The table below lists the minimum direct gaps of 7 crystals that contain germanium, which I calculated with WC in GPAW 26.7.0. I did not relax the structures in this step. They had been relaxed with LDA beforehand. Mean atomic masses are taken from the formulas, not from the calculations.

```
crystal              minimum direct gap (eV)  mean atomic mass (u)
Si2Ge (P3m1)                             1.1                    43
ZrHf2Ge3O9 (P4/mmm)                      1.7                    54
ZrTiGe2O6 (P4mm)                         2.3                    38
Si3GeO8 (C2)                             5.0                    24
TiGe3C4 (P3m1)                           1.5                    39
ZrTiGe2O6 (I4mm)                         2.4                    38
GeC (R-3m)                               1.8                    42
```

In general, a higher mean atomic mass goes with a smaller minimum direct gap in this set, with some exceptions. Not every crystal fits. Compared with Si2Ge, ZrHf2Ge3O9 has a higher mean atomic mass (54 u versus 43 u) but a larger minimum direct gap (1.7 eV versus 1.1 eV).